Densities of states near the Fermi level of crystals of space group R3m

Listed are 13 crystals of space group R3m with their densities of states near the Fermi level, as calculated with PBE in SIESTA 5.4.2. All structures had been relaxed with PBEsol before these calculations. The mean atomic mass is derived from the formula rather than computed.

| crystal | mean atomic mass (u) | DOS within 0.2 eV of the Fermi level (states/eV per atom) |
|---|---|---|
| AgAu2Sn | 155 | 0.233 |
| Zr2Ta3Si2C3 | 82 | 0.508 |
| GaInSbN | 80 | 0.226 |
| SnGeSiC | 58 | 0.036 |
| SiC | 20 | 0.168 |
| ZnCoSi2As2 | 55 | 0.458 |
| Ni2CuSn | 75 | 0.494 |
| Ta3Al2Si2C3 | 69 | 0.229 |
| TaMnB4 | 47 | 0.390 |
| NiCu2Ag3Sn2 | 93 | 0.366 |
| SiGe2Sn | 73 | 0.035 |
| Cu2AgSn | 88 | 0.215 |
| CoNiMoSi3 | 50 | 0.656 |

The mean atomic mass and the density of states near the Fermi level show no clear relation in this table. Of the crystals listed, CoNiMoSi3 has the highest density of states near the Fermi level (0.656 states/eV per atom) and SiGe2Sn the lowest density of states near the Fermi level (0.035 states/eV per atom).